This table lists the effective electron mass, density and mean nearest-neighbour distance of 6 crystals that contain copper, calculated with PBEsol in CP2K. The column of mean atomic mass is computed from composition, not from the calculations.

| crystal | structure | mean atomic mass (u) | electron mass (mₑ) | density (g/cm³) | mean nearest-neighbour distance (Å) |
|---|---|---|---|---|---|
| K2CuBiBr6 | Fm-3m | 83.01 | 0.3 | 4.21 | 2.874 |
| ZnCu2SiSe2S2 | C2 | 55.33 | 0.1 | 4.74 | 2.257 |
| AlGaCu2O4 | P-3m1 | 35.97 | 0.5 | 5.64 | 1.887 |
| LaZr2CuO6 | P4/mmm | 48.09 | 0.4 | 5.87 | 2.201 |
| NaMgCuTe2 | P-4m2 | 73.21 | 0.1 | 4.42 | 2.818 |
| TaCu3Te3Se | R3m | 104.17 | 1.0 | 6.95 | 2.501 |

Across the table, the density mostly rises with the effective electron mass, though not in every case. K2CuBiBr6 and ZnCu2SiSe2S2 run against the tendency: with an effective electron mass of 0.3 mₑ against 0.1 mₑ, K2CuBiBr6 has the larger effective electron mass, whereas its density, 4.21 g/cm³ against 4.74 g/cm³, is lower. Within the table, the density is highest for TaCu3Te3Se, at 6.95 g/cm³, and lowest for K2CuBiBr6, at 4.21 g/cm³.